This table contains 10 crystals of space group Fmm2 that contain nitrogen together with their density and lattice parameter a. None of the values were taken from elsewhere, since I calculated all of them with PET-OMat-S in UPET 0.3.1.

| crystal | density (g/cm³) | a (Å) |
|---|---|---|
| Al2Ga2AsN3 | 4.7 | 6.79 |
| TaW7N8 | 15.7 | 5.74 |
| Al2Ga2P3N | 3.5 | 7.43 |
| Al3GaAs2N2 | 4.2 | 7.10 |
| TaNb7N8 | 8.8 | 5.95 |
| AlGa3As2N2 | 5.1 | 7.22 |
| Al2B2PN3 | 3.1 | 5.99 |
| AlGaIn2N4 | 5.9 | 6.73 |
| Na4P3C4N | 1.5 | 8.57 |
| Na4PC4N3 | 1.6 | 7.74 |

The density and the lattice parameter a mostly move in opposite directions: when the density is higher, the lattice parameter a is usually smaller. I noticed at least one case that does not fit. With 5.1 g/cm³, the density of AlGa3As2N2 is higher than the 3.1 g/cm³ of Al2B2PN3, but the lattice parameter a of AlGa3As2N2 is larger, at 7.22 Å against 5.99 Å.

The lattice parameter a ranges from 5.74 Å for TaW7N8 to 8.57 Å for Na4P3C4N. Averaged over the 4 crystals that contain phosphorus, the lattice parameter a is 7.43 Å. For the remaining crystals the average is 6.59 Å.